Worked example: mean nearest-neighbour distance and formation energy of crystals that contain antimony

Here 8 crystals that contain antimony are set out with their mean nearest-neighbour distance and formation energy. None of these figures is measured: each was computed with PET-MAD-S 1.6 in UPET.

```json
[
  {"crystal": "AlSbP2Cl2", "structure": "P2/m", "mean nearest-neighbour distance (Å)": 2.386, "formation energy (eV/atom)": -0.37},
  {"crystal": "BeAuSb", "structure": "P6_3mc", "mean nearest-neighbour distance (Å)": 2.475, "formation energy (eV/atom)": 0.06},
  {"crystal": "Al5Sb3P2", "structure": "R3m", "mean nearest-neighbour distance (Å)": 2.497, "formation energy (eV/atom)": -0.36},
  {"crystal": "In5Sb2P3", "structure": "Cm", "mean nearest-neighbour distance (Å)": 2.612, "formation energy (eV/atom)": -0.28},
  {"crystal": "Al2GaSb3", "structure": "Cc", "mean nearest-neighbour distance (Å)": 2.669, "formation energy (eV/atom)": -0.25},
  {"crystal": "Zn4SbAs", "structure": "P4mm", "mean nearest-neighbour distance (Å)": 2.678, "formation energy (eV/atom)": 0.11},
  {"crystal": "Ag3Sb", "structure": "Pmm2", "mean nearest-neighbour distance (Å)": 2.915, "formation energy (eV/atom)": 0.12},
  {"crystal": "La2InAgSb4", "structure": "P-4m2", "mean nearest-neighbour distance (Å)": 3.123, "formation energy (eV/atom)": -0.78}
]
```

In this table there is no clear relation between the formation energy and the mean nearest-neighbour distance.